# Calculated defect formation energy and maximum shift of a host atom for nitrogen interstitials

Calculated values of defect formation energy and maximum shift of a host atom for 13 nitrogen interstitials follow. Method: PBEsol, program: VASP 6.6.1.

| crystal | crystal structure | defect | defect formation energy (eV) | max. shift of a host atom (Å) |
|---|---|---|---|---|
| HfN | rock salt | N interstitial, cell of 33 atoms | 6.9 | 0.31 |
| ZnGeN2 | R3m | N interstitial, cell of 29 atoms | 3.2 | 0.64 |
| Ga2In3N5 | R3m | N interstitial, cell of 31 atoms | 2.9 | 0.65 |
| YSc2In3N6 | P3m1 | N interstitial, cell of 37 atoms | 2.5 | 0.60 |
| B2PN | Cm | N interstitial, cell of 37 atoms | 2.4 | 0.48 |
| Sb | R-3m | N interstitial, −2% biaxial strain in the (0001) plane, cell of 33 atoms | 1.7 | 0.67 |
| Cu | hcp | N interstitial, +2% biaxial strain in the (0001) plane, cell of 37 atoms | 1.2 | 0.12 |
| Al6P5N | P31m | N interstitial, cell of 37 atoms | 1.0 | 0.65 |
| SrMg2N2 | P4mm | N interstitial, cell of 31 atoms | 0.6 | 0.75 |
| Ga2AsN | P-4m2 | N interstitial, cell of 33 atoms | 0.4 | 0.64 |
| Mg4InSb | R-3m | N interstitial, cell of 25 atoms | -0.3 | 2.06 |
| YTaCu2Si4 | P4mm | N interstitial, cell of 33 atoms | -0.6 | 0.38 |
| Ta5Si3 | P6_3/mcm | N interstitial, cell of 33 atoms | -3.8 | 0.07 |

The N interstitial in HfN has the highest defect formation energy in the table, 6.9 eV, and the N interstitial in Ta5Si3 the lowest, -3.8 eV. The defect formation energy and the maximum shift of a host atom do not follow each other in any clear way here. Mean defect formation energy: 2.5 eV for the 8 entries that contain nitrogen, -0.4 eV for the rest.

All defects are taken as neutral, and the energies refer to atoms exchanged with the pure elements.